Calculated values of density and volume per atom for crystals of space group Cm

The following table reports calculated density and volume per atom for 10 crystals of space group Cm, obtained with r2SCAN in the unnamed plane-wave code. Unlike the other columns, the mean atomic mass does not result from the calculations and is obtained from the formula alone.

\begin{tabular}{lrrr}
\hline
crystal & mean atomic mass (u) & density (g/cm³) & volume per atom (Å³) \\
\hline
GaInB2Sb4 & 86.65 & 5.872 & 24.50 \\
Al3Ga3AsP5 & 43.33 & 3.459 & 20.80 \\
TiWO4 & 49.28 & 6.591 & 12.42 \\
Si6SnC3 & 32.33 & 3.871 & 13.87 \\
Al4AsP3 & 34.47 & 2.712 & 21.11 \\
CdCu2SnSeS3 & 66.67 & 5.036 & 21.99 \\
AlInTlAs3 & 95.16 & 5.840 & 27.05 \\
Y3Al2GaIn2N8 & 45.76 & 6.245 & 12.17 \\
Mg2Cd3Te3Se2 & 92.66 & 4.872 & 31.58 \\
Si5C7 & 18.71 & 2.959 & 10.50 \\
\hline
\end{tabular}

Values of the volume per atom span the interval between 10.50 Å³, found for Si5C7, and 31.58 Å³, found for Mg2Cd3Te3Se2. A larger volume per atom is, for most of the crystals, accompanied by a higher mean atomic mass. For Al4AsP3 and TiWO4 the trend is reversed: Al4AsP3 has the larger volume per atom of the two (21.11 Å³ against 12.42 Å³), while its mean atomic mass is lower (34.47 u against 49.28 u). The same kind of exception also holds for Si6SnC3 and Y3Al2GaIn2N8, where the volume per atom of Si6SnC3 (13.87 Å³) is larger than that of Y3Al2GaIn2N8 (12.17 Å³), although the mean atomic mass of Si6SnC3 (32.33 u) is lower than the 45.76 u of Y3Al2GaIn2N8.